The change in volume per atom and distance to the site's neighbours of point defects in crystals that contain sulfur

The table below lists the change in volume per atom and distance to the site's neighbours of 15 point defects in crystals that contain sulfur. All values were calculated with LDA using CP2K 2026.2.

| crystal | crystal structure | defect | change in volume (%) | mean distance to neighbours (Å) |
|---|---|---|---|---|
| ZnHgS2 | Cm | Br-doped, cell of 36 atoms | 2.9 | 2.79 |
| VS2 | CdI2 type | 5.56% Sb | 2.1 | 2.71 |
| ZnS | P6_3mc | Te-doped, cell of 48 atoms | 1.7 | 2.51 |
| GeSeS | P-3m1 | 12.5% In | 1.6 | 2.64 |
| SnSeS | I4_1md | Bi-doped, cell of 24 atoms | 1.5 | 2.78 |
| CdSnS3 | R32 | Sb-doped, cell of 40 atoms | 1.5 | 2.71 |
| Y2CdS4 | spinel | Tl-doped, cell of 28 atoms | 1.3 | 2.64 |
| TiSn2Se5S | P3m1 | Cl-doped, cell of 36 atoms | 0.1 | 2.73 |
| TiMoS4 | P-6m2 | As-doped, cell of 24 atoms | −0.3 | 2.54 |
| Mg3Pb4Se4S3 | R3m | 25% Sn | −0.7 | 2.92 |
| TiSnSeS3 | P3m1 | 8.33% As | −1.1 | 2.58 |
| ZrGeSeS3 | P3m1 | 8.33% P | −1.1 | 2.53 |
| InSbTe2S | R3m | P-doped, cell of 35 atoms | −1.4 | 2.60 |
| Ga3InSe2S2 | P3m1 | 16.7% Ge | −1.7 | 2.66 |
| Pb4SeS3 | Cmmm | 25% Al, +1.5% biaxial strain in the (001) plane | −8.0 | 2.73 |

At one end of the range lies Br-doped ZnHgS2, with a change in volume per atom of 2.9 %, and at the other end lies Pb4SeS3 with 25% Al, with a change in volume per atom of −8.0 %. The values of the change in volume per atom are scattered without apparent order when they are set against the distance to the site's neighbours.